**Point defects in crystals that contain selenium, calculated change in volume per atom, distance to the site's neighbours and maximum gap near the Fermi level**

For 8 point defects in crystals that contain selenium, the change in volume per atom, distance to the site's neighbours and maximum gap near the Fermi level were computed at the r2SCAN level in the unnamed plane-wave code and are listed here.

\begin{tabular}{lrrrrr}
\hline
crystal & crystal structure & defect & change in volume (\%) & mean distance to neighbours (Å) & max. gap near the Fermi level (eV) \\
\hline
Mo3Se4 & R-3 & 6.25\% Te & 1.7 & 2.74 & 1.201 \\
Zn2CdSe3 & P6\_3mc & Mg-doped, cell of 36 atoms & 0.8 & 2.58 & 1.431 \\
ZnSe & wurtzite & Mn-doped, cell of 36 atoms & 0.6 & 2.52 & 1.770 \\
Mg2Cd2Te3Se & C2 & 8.33\% Sb & 0.0 & 2.81 & 1.484 \\
MnGa2Se4 & I-4 & Al-doped, cell of 35 atoms & -0.5 & 2.42 & 1.626 \\
In2Ag2Se3S & C2 & Ge-doped, cell of 32 atoms & -0.6 & 2.49 & 0.271 \\
InAgSe2 & I-42d & S-doped, cell of 40 atoms & -0.7 & 2.52 & 0.420 \\
Bi2SeO2 & I4/mmm & Nb-doped, cell of 25 atoms & -2.1 & 2.11 & 0.876 \\
\hline
\end{tabular}

Mo3Se4 with 6.25% Te came out with the largest change in volume per atom, 1.7 %, while Nb-doped Bi2SeO2 had the smallest change in volume per atom, −2.1 %. As a tendency, a larger distance to the site's neighbours went with a larger change in volume per atom in this table.

Comparing Mg2Cd2Te3Se with 8.33% Sb with Mg-doped Zn2CdSe3 gave an exception. Mg2Cd2Te3Se with 8.33% Sb had a larger distance to the site's neighbours, 2.81 Å against 2.58 Å, and still a change in volume per atom that was smaller, 0.0 % against 0.8 %. We saw the same kind of deviation for S-doped InAgSe2 and Al-doped MnGa2Se4. Here S-doped InAgSe2 showed the larger distance to the site's neighbours (2.52 Å, compared with 2.42 Å for Al-doped MnGa2Se4), but the change in volume per atom computed for S-doped InAgSe2, −0.7 %, was smaller than the −0.5 % computed for Al-doped MnGa2Se4.